### Point defects in crystals that contain sulfur: maximum gap near the Fermi level and maximum shift of a host atom

We calculated the maximum gap near the Fermi level and maximum shift of a host atom of 10 point defects in crystals that contain sulfur with r2SCAN, using VASP, and collected the results in the table.

| crystal | crystal structure | defect | max. gap near the Fermi level (eV) | max. shift of a host atom (Å) |
|---|---|---|---|---|
| TaCu3S4 | P-43m | H interstitial, cell of 33 atoms | 1.3 | 0.49 |
| NaLi3S2 | Fd-3m | O interstitial, cell of 25 atoms | 3.3 | 0.48 |
| Cd4Hg2SeS5 | P3m1 | H interstitial, cell of 37 atoms | 0.4 | 0.81 |
| Cd2SeS | P3m1 | Se-on-S antisite (site 2 of 2), cell of 32 atoms | 1.2 | 0.09 |
| WTeS | – | S-on-Te antisite, sheet, cell of 36 atoms | 1.2 | 0.12 |
| Be3CdSeS3 | P3m1 | S vacancy (site 3 of 3), cell of 31 atoms | 1.0 | 0.22 |
| NaYS2 | R-3m | S interstitial, cell of 29 atoms | 2.5 | 1.06 |
| BeCd3Se2S2 | P3m1 | S-on-Se antisite (next to 3 Be and 1 Cd), cell of 32 atoms | 1.3 | 0.09 |
| Zn5TeSeS3 | Imm2 | Se-on-S antisite (site 2 of 3), cell of 30 atoms | 1.7 | 0.09 |
| Ga2HgS4 | I-4 | S interstitial, cell of 36 atoms | 1.3 | 0.76 |

Knowing the maximum gap near the Fermi level of a crystal here tells you little about its maximum shift of a host atom.